# Films with (100) faces: mean nearest-neighbour distance and ionisation energy

For 11 films with (100) faces, the table gives the mean nearest-neighbour distance and ionisation energy that the unnamed code yields at the r2SCAN+D3(BJ)-ATM level.

```
crystal,crystal structure,film,mean nearest-neighbour distance (Å),ionisation energy (eV)
Sr2ZnCu2S2O2(100),I4/mmm,4.0 Å,2.202,1.97
Al2O3(100),C2/m,17.4 Å,1.781,7.13
Ba2ZrO4(100),I4/mmm,10.4 Å,2.233,3.86
SrTiO3(100),I4/mcm,5.6 Å,1.959,5.70
Ag3AsS4(100),Pmn2_1,11.6 Å,2.296,5.90
SrCl2(100),Pnnm,16.5 Å,2.857,7.75
GaCuS2(100),Pmn2_1,3.8 Å,2.193,5.35
In2AgAsSe2(100),I-4m2,8.5 Å,2.580,4.70
Sr2ZrTiO6(100),I4/m,8.3 Å,2.044,6.29
ZnHg2TeS2(100),Imm2,8.6 Å,2.405,5.74
Mg2ZnCd2S5(100),Imm2,4.0 Å,2.350,6.34
```

The mean nearest-neighbour distance does not follow the ionisation energy in any clear way here. Compare SrTiO3(100) and ZnHg2TeS2(100): the ionisation energy is almost equal (5.70 eV, 5.74 eV), whereas the mean nearest-neighbour distance differs clearly (1.959 Å, 2.405 Å).